Summary of formation energy, Debye temperature and band gap across crystals of four elements

The table lists formation energy, Debye temperature and band gap for 9 crystals of four elements, calculated with PBE in VASP. The atomic mass column is taken from the formula and was not calculated.

| crystal | structure | formation energy (eV/atom) | elastic Debye temperature (K) | band gap (eV) | mean atomic mass (u) |
|---|---|---|---|---|---|
| AlGeAsSe | P4/mmm | -0.20 | 367.69 | 0.00 | 63.4 |
| Li3LaBiP | P3m1 | -0.85 | 283.24 | 0.21 | 66.6 |
| LuY2Ni3Sb3 | P3m1 | -0.90 | 324.42 | 0.25 | 99.3 |
| GaBPN | P3m1 | -0.40 | 744.71 | 0.43 | 31.4 |
| AlB2PN2 | I-4m2 | -0.59 | 1119.23 | 1.07 | 17.9 |
| CsRb3H2Br2 | I4/mmm | -0.95 | 145.28 | 2.78 | 68.9 |
| LaTaSi2O8 | I-4m2 | -2.85 | 499.87 | 2.97 | 42.0 |
| ZrHfPb2O6 | Cm | -2.55 | 344.98 | 3.06 | 78.0 |
| ZrHfPb2O6 | R3m | -2.55 | 344.43 | 3.07 | 78.0 |

AlB2PN2 has the highest Debye temperature (1119.23 K), CsRb3H2Br2 the lowest (145.28 K). As a rule, though not without exceptions, a crystal with a higher Debye temperature has a lower mean atomic mass. The comparison between ZrHfPb2O6 (Cm) and Li3LaBiP breaks the pattern. The Debye temperature is 344.98 K for ZrHfPb2O6 (Cm) and 283.24 K for Li3LaBiP, but the mean atomic mass of ZrHfPb2O6 (Cm), 78.0 u, is higher than the 66.6 u found for Li3LaBiP. CsRb3H2Br2 and LuY2Ni3Sb3 give one more exception. Although the Debye temperature of LuY2Ni3Sb3 is higher (324.42 K compared with 145.28 K), the mean atomic mass of LuY2Ni3Sb3 is higher: 99.3 u compared with 68.9 u for CsRb3H2Br2. Averaged over the 3 crystals that contain phosphorus, the Debye temperature is 715.73 K, against 337.78 K for the remaining ones.

As is usual for PBE, the calculated band gaps tend to fall short of measured ones.